Below are 12 crystals of four elements. Their band gap and effective hole mass come from PBEsol calculations run in ABINIT 10.8.3. The crystal structures were relaxed beforehand with PBE, a different method from the one used for these values. The mean atomic mass is not a calculated result. It follows directly from the formula.

```
crystal     structure  band gap (eV)  mean atomic mass (u)  hole mass (mₑ)
ZnPb2Se2S       I-4m2          0.744                111.63           0.573
Cs2SnI3Cl3       Fmm2          0.776                 96.84           0.796
ZnCd2Se2S       I-4m2          0.634                 80.03           0.178
Ga5InAs3P3       P3m1          0.380                 65.09           0.084
CaHfTa2O8          P2          3.978                 59.04           2.410
AlGaInP3         P3m1          0.897                 50.74           0.228
Mg2ZnSe2S       I-4m2          1.915                 50.67           0.450
ZnCdGe2O6          R3          1.646                 41.90           2.796
ScAl2BiO6          R3          2.666                 40.39           1.727
SiGe2SnO8        Cmm2          1.345                 35.00           1.404
Sr2CaMgF8      I4/mmm          6.045                 32.63           2.284
Li4ZrS3O       Cmc2_1          2.561                 25.68           1.182
```

In most cases a crystal whose effective hole mass is larger than another's also has a band gap that is larger. ZnCdGe2O6 and ScAl2BiO6 go the other way. Although the effective hole mass of ZnCdGe2O6 is larger (2.796 mₑ versus 1.727 mₑ), its band gap of 1.646 eV is smaller than the 2.666 eV found for ScAl2BiO6. ZnPb2Se2S and AlGaInP3 also go against the trend. ZnPb2Se2S has the larger effective hole mass (0.573 mₑ against 0.228 mₑ), yet its band gap is smaller (0.744 eV against 0.897 eV). Split by whether they contain oxygen, the crystals give mean effective hole masses of 1.904 mₑ (the 5 that do) and 0.656 mₑ (the rest). Of the crystals in the table, ZnCdGe2O6 has the largest effective hole mass, 2.796 mₑ, and Ga5InAs3P3 the smallest, 0.084 mₑ.

A calculation of this type cannot show that a crystal can be made. Several of the crystals here are so far only on paper.